The table lists surface energy, density of states near the Fermi level and mean nearest-neighbour distance for 11 films with (001) faces, all calculated at the PBE level with GPAW 26.7.0.

```
crystal        crystal structure    film  surface energy (J/m²)  DOS within 0.2 eV of the Fermi level (states/eV per atom)  mean nearest-neighbour distance (Å)
Co(001)                      fcc   7.0 Å                    2.5                                                       1.22                                 2.45
Nb(001)                      bcc  13.2 Å                    2.3                                                       1.10                                 2.79
W(001)                       bcc   9.6 Å                    4.0                                                       0.98                                 2.68
Ta2NbGe6(001)               C222  20.4 Å                    1.7                                                       0.57                                 2.64
Ga2Co(001)                P4/mmm  17.1 Å                    1.1                                                       0.56                                 2.51
RhGe(001)                   Pnma   9.7 Å                    1.5                                                       0.54                                 2.47
S(001)                      Cmmm  10.3 Å                    0.0                                                       0.52                                 2.35
InTe(001)              rock salt  15.7 Å                    0.2                                                       0.48                                 3.10
AuSn4(001)                  Ccce   9.8 Å                    0.4                                                       0.47                                 2.83
Ta2NbC3(001)              I4/mmm  13.5 Å                    1.4                                                       0.31                                 2.18
Ta4C5(001)                  I4/m   6.6 Å                    1.5                                                       0.30                                 2.13
```

A higher density of states near the Fermi level tends to come with a higher surface energy in this set. Compare S(001) with Ta4C5(001). The density of states near the Fermi level of S(001) is 0.52 states/eV per atom, that of Ta4C5(001) 0.30 states/eV per atom, and yet the surface energy of S(001) (0.0 J/m²) is lower than that of Ta4C5(001) (1.5 J/m²). Between S(001) (0.0 J/m²) and W(001) (4.0 J/m²) lies the whole spread of surface energy in this table.